### Crystals that contain sulfur and their computed band gap and formation energy

Here we have 13 crystals that contain sulfur. Their band gap and formation energy were computed with rSCAN, using VASP.

```
crystal              band gap (eV)  formation energy (eV/atom)
Cs2Na2TeS (P4mm)             2.598                      -1.203
Mg4Te2SeS (Pm)               2.391                      -1.276
Cd5Se4S (R3m)                1.002                      -0.749
Pb2SeS (R-3m)                0.638                      -0.685
BaCa2PbBiSbS (I4mm)          0.597                      -1.182
Pb4Se3S (Pm-3m)              0.476                      -0.672
In2TeS (Fmmm)                0.173                      -0.439
Ga2TeS (P4/mmm)              0.000                      -0.243
Sn2SeS (P4/mmm)              0.000                      -0.402
Sn2TeS (P4/mmm)              0.000                      -0.240
Sn3Te2S (I4/mmm)             0.000                      -0.257
Ge4Se3S (Pm-3m)              0.000                      -0.137
GeSb2S4 (I-4m2)              0.000                      -0.150
```

The formation energy hardly separates Cs2Na2TeS (-1.203 eV/atom) from BaCa2PbBiSbS (-1.182 eV/atom), while the band gap does: 2.598 eV for Cs2Na2TeS, 0.597 eV for BaCa2PbBiSbS. If you compare crystals two at a time, the one with the higher formation energy mostly has the smaller band gap.

The tendency does not hold for Cs2Na2TeS and Mg4Te2SeS. The formation energy is -1.203 eV/atom for Cs2Na2TeS and -1.276 eV/atom for Mg4Te2SeS, while the band gap is 2.598 eV and 2.391 eV respectively, so the band gap of Cs2Na2TeS is larger. If we split the table, the 3 crystals that contain tin average 0.000 eV in band gap, the remaining ones 0.787 eV.